The values in the table were not taken from experiment but calculated with PET-OMat-S in UPET: they gave the lattice parameter a and formation energy of 8 crystals of space group P4/mbm that contain germanium. Unlike the other columns, the mean atomic mass was not calculated but taken from the chemical formula.

| crystal | a (Å) | mean atomic mass (u) | formation energy (eV/atom) |
|---|---|---|---|
| Zn3Ge2 | 6.806 | 68.28 | 0.208 |
| Y2MgGe2 | 7.271 | 69.48 | -0.804 |
| CsGeI3 | 8.463 | 117.25 | -0.948 |
| Hf3Ge2 | 7.137 | 136.15 | -0.695 |
| Y2TiGe2 | 7.157 | 74.19 | -0.732 |
| Li3Ge2 | 7.380 | 33.22 | -0.274 |
| Y2AgGe2 | 7.172 | 86.19 | -0.731 |
| La2MgGe2 | 7.637 | 89.48 | -0.772 |

The table showed a tendency for the lattice parameter a to be smaller in crystals whose formation energy was higher. Comparing Li3Ge2 with Y2TiGe2 gave a counterexample. The formation energy of Li3Ge2, -0.274 eV/atom, was higher than that of Y2TiGe2, -0.732 eV/atom, whereas its lattice parameter a, 7.380 Å, was larger than the 7.157 Å found for Y2TiGe2. Of all entries, CsGeI3 had the largest lattice parameter a (8.463 Å) and Zn3Ge2 the smallest lattice parameter a (6.806 Å).